Here we gather the calculated density, band gap and formation energy of 9 crystals that contain bismuth. Every value was obtained with r2SCAN+D3(BJ) using VASP 6.6.1.

```
crystal,density (g/cm³),band gap (eV),formation energy (eV/atom)
Bi8TeSe3 (P3m1),8.865,0.000,-0.1575
BiI (CsCl type),8.653,0.000,0.1371
NbBiTe4 (P2_1/m),7.483,0.000,-0.2086
Bi3SbSe4S2 (Cm),6.805,0.542,-0.4069
In2BiSbTe6 (Pm),6.742,0.212,-0.2898
BiSb3Te4Se2 (Pm),6.566,0.261,-0.2342
ScBiSb2Te6 (R3m),6.440,0.702,-0.4800
BiS2 (CdI2 type),6.408,0.000,-0.1449
Ba3BiN (P6_3/mmc),6.293,1.097,-1.1045
```

A general trend links the two properties, in that a higher formation energy usually comes with a smaller band gap. A counterexample is provided by BiSb3Te4Se2, whose formation energy of -0.2342 eV/atom is higher than the -0.2898 eV/atom of In2BiSbTe6, while its band gap (0.261 eV) is nevertheless larger than the 0.212 eV of In2BiSbTe6.